This table collects calculated values of band gap, lattice parameter a and density for 6 crystals of space group C222_1 that contain selenium. The calculations used PBEsol as implemented in VASP. The mean atomic mass is not a result of the calculations. It follows directly from the formula.

| crystal | band gap (eV) | a (Å) | mean atomic mass (u) | density (g/cm³) |
|---|---|---|---|---|
| Ga2AgAsSeS | 0.000 | 5.555 | 72.21 | 5.292 |
| Se2C | 0.768 | 5.047 | 56.65 | 4.646 |
| SnSe2 | 0.722 | 6.025 | 92.22 | 4.475 |
| SiSe2 | 1.796 | 5.623 | 62.01 | 3.682 |
| GeSe2 | 1.010 | 5.658 | 76.86 | 4.304 |
| Hg3Te2Se | 0.000 | 6.393 | 155.99 | 7.936 |

Crystals with a higher mean atomic mass tend to have a larger lattice parameter a as well. Compare Ga2AgAsSeS with SiSe2. The mean atomic mass is 72.21 u for Ga2AgAsSeS and 62.01 u for SiSe2. The lattice parameter a, however, is 5.555 Å for Ga2AgAsSeS and 5.623 Å for SiSe2, so it is smaller for Ga2AgAsSeS.

Down the group, the lattice parameter a increases without interruption: SiSe2 5.623 Å, GeSe2 5.658 Å, SnSe2 6.025 Å. The lattice parameter a ranges from 5.047 Å for Se2C to 6.393 Å for Hg3Te2Se.